What follows is a table of density, maximum atomic spin moment and mean nearest-neighbour distance for 7 crystals that contain yttrium, computed with PBE in VASP. The mean atomic mass column did not need any calculation, since it comes straight from the chemical formula.

| crystal | structure | density (g/cm³) | max. spin moment of an atom (μB) | mean nearest-neighbour distance (Å) | mean atomic mass (u) |
|---|---|---|---|---|---|
| YTi2Al3O9 | Cmmm | 4.54 | 0.948 | 1.895 | 27 |
| YTiAl2O6 | P4/mmm | 4.81 | 0.985 | 1.986 | 29 |
| YCrO3 | R-3c | 5.66 | 2.629 | 2.024 | 38 |
| YFe2B2 | I4/mmm | 6.01 | 0.713 | 2.190 | 44 |
| YCo2Pb2 | I4/mmm | 9.70 | 0.782 | 2.721 | 124 |
| YCoPb5 | P4/mmm | 10.43 | 0.926 | 3.036 | 169 |
| NdY | R-3m | 5.76 | 3.282 | 3.614 | 117 |

NdY has the largest mean nearest-neighbour distance in the table, at 3.614 Å. The smallest mean nearest-neighbour distance belongs to YTi2Al3O9, at 1.895 Å. On the whole, the mean atomic mass goes up with the mean nearest-neighbour distance: where the mean nearest-neighbour distance is larger, the mean atomic mass is mostly higher too. Compare NdY with YCo2Pb2: the mean nearest-neighbour distance is 3.614 Å for NdY and 2.721 Å for YCo2Pb2, so NdY has the larger mean nearest-neighbour distance. Even so, its mean atomic mass of 117 u is lower than the 124 u of YCo2Pb2.